Films that contain platinum: density of states near the Fermi level and maximum atomic spin moment

We compute the density of states near the Fermi level and maximum atomic spin moment of 16 films that contain platinum with PBE, using VASP, and collect the results in the table. The structures come from a prior relaxation with PBEsol.

| crystal | crystal structure | film | DOS within 0.2 eV of the Fermi level (states/eV per atom) | max. spin moment of an atom (μB) |
|---|---|---|---|---|
| MnPt3(111) | – | 9 Å, Mn at the surface | 1.0 | 3.9 |
| MnPtAs(110) | half-Heusler | 6.3 Å | 0.4 | 3.9 |
| MnPt6Mo(111) | – | 9 Å, Mo at the surface | 0.8 | 3.9 |
| MnCoNiPt(110) | – | 8 Å, Mn at the surface | 1.1 | 3.7 |
| MnCo2Ni2Pt2W(110) | – | 8 Å, W at the surface | 1.1 | 2.8 |
| MnPtSb2(11-20) | – | 8 Å, Pt at the surface | 0.6 | 2.4 |
| CoPt(110) | P4/mmm | 9.4 Å | 1.4 | 2.0 |
| CoNiPt(010) | Imm2 | 8.9 Å | 1.3 | 2.0 |
| Co2PtRh(001) | – | 9 Å, Rh at the surface | 1.2 | 1.9 |
| CoNi2CuPt(001) | – | 12 Å, Pt at the surface | 1.3 | 1.7 |
| AlCoPtIr(110) | – | 8 Å, Pt at the surface | 1.2 | 1.3 |
| Co2PtSi(001) | – | 9 Å, Si at the surface | 1.1 | 1.2 |
| VPt3(100) | I4/mmm | 7.7 Å | 1.1 | 1.1 |
| NiPt2(0001) | CdI2 type | 6.5 Å | 1.3 | 1.0 |
| NiPt3(001) | C2/c | 8.9 Å | 1.6 | 0.9 |
| Ni2Pt(001) | Immm | 15.5 Å | 1.6 | 0.8 |

For the 6 crystals that contain manganese, the mean maximum atomic spin moment is 3.4 μB, while the remaining crystals average 1.4 μB. Where the maximum atomic spin moment is larger, the density of states near the Fermi level is usually lower. An exception is CoPt(110), whose maximum atomic spin moment of 2.0 μB is larger than that of VPt3(100) (1.1 μB), while its density of states near the Fermi level, 1.4 states/eV per atom, is higher than that of VPt3(100), 1.1 states/eV per atom.